# The minimum direct gap and ionisation energy of films with (110) faces that contain carbon

The table lists the minimum direct gap and ionisation energy of 7 films with (110) faces that contain carbon, calculated with HSE06@PBE in GPAW. Before these calculations, the structures had been relaxed using PBE.

```
crystal       crystal structure              film  minimum direct gap (eV)  ionisation energy (eV)
NaC(110)               I4_1/acd             7.2 Å                    4.586                     5.9
GeSiC2(110)               I-42d   9.5 Å, H-capped                    3.089                     5.4
SnC(110)            zinc blende   7.2 Å, H-capped                    2.864                     5.0
SiC(110)            zinc blende  10.9 Å, H-capped                    2.843                     5.7
SiSnC2(110)               I-42d            10.1 Å                    1.361                     5.6
Si3GeC2(110)             C222_1            13.7 Å                    1.333                     5.0
HfC(110)            zinc blende             7.1 Å                    1.056                     3.7
```

The ionisation energy ranges from 3.7 eV for HfC(110) to 5.9 eV for NaC(110). Crystals with a higher ionisation energy generally have a larger minimum direct gap as well. SiC(110) has a higher ionisation energy than GeSiC2(110) (5.7 eV against 5.4 eV), yet its minimum direct gap is smaller, at 2.843 eV against 3.089 eV.